## Computed values of surface energy and mean nearest-neighbour distance for films with (11-20) faces

In the table I have put together the surface energy and mean nearest-neighbour distance of 12 films with (11-20) faces. I calculated every value myself in MACE at the MACE-MPA-0+D3(BJ) level.

| crystal | crystal structure | film | surface energy (J/m²) | mean nearest-neighbour distance (Å) |
|---|---|---|---|---|
| CsNiCl3(11-20) | P6_3/mmc | 10.6 Å | 0.342 | 2.599 |
| InCdSbS(11-20) | R3m | 6.6 Å | 0.498 | 2.593 |
| CdHgSeS(11-20) | R3m | 6.4 Å | 0.412 | 2.548 |
| Al3Sb2As(11-20) | P3m1 | 6.4 Å | 0.709 | 2.533 |
| MgCdSeS(11-20) | P3m1 | 4.2 Å | 0.489 | 2.439 |
| ZnSe(11-20) | R3m | 8.0 Å | 0.530 | 2.409 |
| Al3As2P(11-20) | P3m1 | 4.0 Å | 0.880 | 2.364 |
| MgPbO3(11-20) | R3c | 5.4 Å | 1.324 | 2.074 |
| ScAlN2(11-20) | R-3m | 7.6 Å | 3.128 | 2.015 |
| Sc6TeO12(11-20) | R-3 | 9.2 Å | 1.553 | 1.980 |
| ScAlGaN3(11-20) | P3m1 | 8.1 Å | 1.820 | 1.909 |
| GaAlN2(11-20) | P3m1 | 6.2 Å | 2.225 | 1.855 |

The surface energy ranges from 0.342 J/m² for CsNiCl3(11-20) to 3.128 J/m² for ScAlN2(11-20). Crystals with a higher surface energy mostly have a smaller mean nearest-neighbour distance, though this is a tendency and not a strict rule.

An example that breaks the pattern is ScAlN2(11-20) compared with ScAlGaN3(11-20). Its surface energy (3.128 J/m²) is higher than that of ScAlGaN3(11-20) (1.820 J/m²), and still its mean nearest-neighbour distance (2.015 Å) is larger than the 1.909 Å of ScAlGaN3(11-20). The mean surface energy is 2.391 J/m² among the 3 crystals that contain nitrogen and 0.749 J/m² among those that do not.